### A table of mean nearest-neighbour distance and net spin moment per atom for crystals of space group P4/mmm

Below are the mean nearest-neighbour distance and net spin moment per atom of 13 crystals of space group P4/mmm, obtained from PBEsol calculations in VASP 6.6.1.

```
crystal     mean nearest-neighbour distance (Å)  net moment per atom (μB)
SrFeSiO2                                  2.231                      0.49
CoNi2PtRu4                                2.562                      0.31
Mn2Fe3Ni                                  2.397                      1.50
AlCo2Ag                                   2.599                      0.51
La2MnSiO6                                 1.981                      0.33
BaSrRu2O6                                 2.130                      0.35
CaTi3O6                                   2.057                      0.19
BaEuTi2O6                                 2.111                      0.68
Ce2TiAlO6                                 2.044                      0.30
TaFePb2O6                                 2.107                      0.37
LiErAg2                                   2.982                      0.61
LiGdAg2                                   2.995                      1.84
CrMoC2                                    2.098                      0.42
```

The smallest mean nearest-neighbour distance, 1.981 Å, belongs to La2MnSiO6, and the largest, 2.995 Å, to LiGdAg2. Crystals with a larger mean nearest-neighbour distance tend to have a larger net spin moment per atom as well. Compared with BaEuTi2O6, CoNi2PtRu4 has a larger mean nearest-neighbour distance (2.562 Å against 2.111 Å) but a smaller net spin moment per atom (0.31 μB against 0.68 μB), contrary to the trend. Comparing AlCo2Ag with Mn2Fe3Ni gives a further deviation, since AlCo2Ag combines the larger mean nearest-neighbour distance (2.599 Å, against 2.397 Å for Mn2Fe3Ni) with the smaller net spin moment per atom (0.51 μB, against 1.50 μB). LiErAg2 and LiGdAg2 are almost alike in mean nearest-neighbour distance, at 2.982 Å and 2.995 Å, while their values of net spin moment per atom, 0.61 μB and 1.84 μB, are well apart.